### Calculated ionisation energy and maximum atomic spin moment of single layers

Listed below are the ionisation energy and maximum atomic spin moment of 6 single layers, as calculated with MS2 using GPAW 26.7.0. Prior to these calculations, all structures had been relaxed with PBEsol.

```
crystal  ionisation energy (eV)  max. spin moment of an atom (μB)
CuF2                        7.8                             0.782
CrCl3                       7.3                             2.694
CoBr2                       6.1                             2.486
CrSiTe3                     5.1                             2.768
CrGeTe3                     5.0                             2.753
CrSnTe3                     5.0                             2.766
```

With 2.768 μB, CrSiTe3 has the largest maximum atomic spin moment of all crystals in the table, whereas the maximum atomic spin moment of CuF2 is smallest, at 0.782 μB. The ionisation energies and maximum atomic spin moments in the table are broadly anticorrelated: crystals with a higher ionisation energy mostly show a smaller maximum atomic spin moment. An exception to this trend is CrSiTe3: its ionisation energy is higher than that of CrGeTe3 (5.1 eV vs 5.0 eV), yet its maximum atomic spin moment is larger (2.768 μB vs 2.753 μB). Averaged over the 3 crystals that contain tellurium, the maximum atomic spin moment is 2.762 μB. For the other crystals, the average is 1.987 μB.